Calculated density of states near the Fermi level, elastic constant C12 and elastic constant C11 of crystals that contain niobium

The table below summarises the density of states near the Fermi level, elastic constant C12 and elastic constant C11 of 8 crystals that contain niobium. All values were obtained from r2SCAN calculations performed in the unnamed plane-wave code.

```
crystal,DOS within 0.2 eV of the Fermi level (states/eV per atom),C12 (GPa),C11 (GPa)
ZrNbB4 (P6/mmm),0.23,91.8,592.8
Zr2NbCN2 (P3m1),0.30,136.8,486.5
Ta3NbC4 (I4/mmm),0.32,121.3,748.7
NbO (Pm-3m),0.33,108.4,563.1
TaNbSi (P3m1),0.43,119.4,213.6
NbO2 (rutile),0.47,262.3,354.0
HfNbC2 (P-6m2),0.57,129.1,440.6
Nb3W5 (R32),0.74,193.6,349.6
```

The density of states near the Fermi level and the elastic constant C11 broadly move in opposite directions: where the former is higher, the latter is usually lower. One exception is HfNbC2 relative to TaNbSi. The density of states near the Fermi level is 0.57 states/eV per atom for HfNbC2 and 0.43 states/eV per atom for TaNbSi, but the elastic constant C11 of HfNbC2, 440.6 GPa, is higher than the 213.6 GPa of TaNbSi. Of the crystals considered, Nb3W5 has the highest density of states near the Fermi level, at 0.74 states/eV per atom, whereas ZrNbB4 has the lowest, at 0.23 states/eV per atom.